Calculations with PBE+D3 in CP2K 2026.2 gave the minimum direct gap, effective hole mass and effective electron mass shown here. The set covers 9 crystals of space group R3m. The input structures had been relaxed with PBE first. The column of mean atomic mass needs no calculation. The formula fixes it.

| crystal | minimum direct gap (eV) | hole mass (mₑ) | mean atomic mass (u) | electron mass (mₑ) |
|---|---|---|---|---|
| Mg2Zn5Te6S | 0.7 | 0.28 | 83.8 | 0.1 |
| Cd5SeS4 | 0.7 | 0.30 | 76.9 | 0.1 |
| LiGaAsI | 0.7 | 0.16 | 69.6 | 0.1 |
| Zn5SeS4 | 1.5 | 0.39 | 53.4 | 0.1 |
| Li2ZnCdP2 | 0.8 | 0.19 | 42.3 | 0.1 |
| Al4AsP3 | 2.3 | 0.34 | 34.5 | 0.3 |
| Mg5SeS4 | 2.5 | 0.67 | 32.9 | 0.2 |
| Si4SnC5 | 2.7 | 0.62 | 29.1 | 0.4 |
| Si7SnC8 | 2.2 | 0.62 | 25.7 | 0.4 |

Mean minimum direct gap: 1.0 eV for the 3 crystals that contain zinc, 1.9 eV for the others. In most cases, where the minimum direct gap is larger, the mean atomic mass is lower. Compare Mg5SeS4 and Si7SnC8. Mg5SeS4 has the larger minimum direct gap, 2.5 eV against 2.2 eV. Its mean atomic mass, 32.9 u, is still higher than the 25.7 u of Si7SnC8.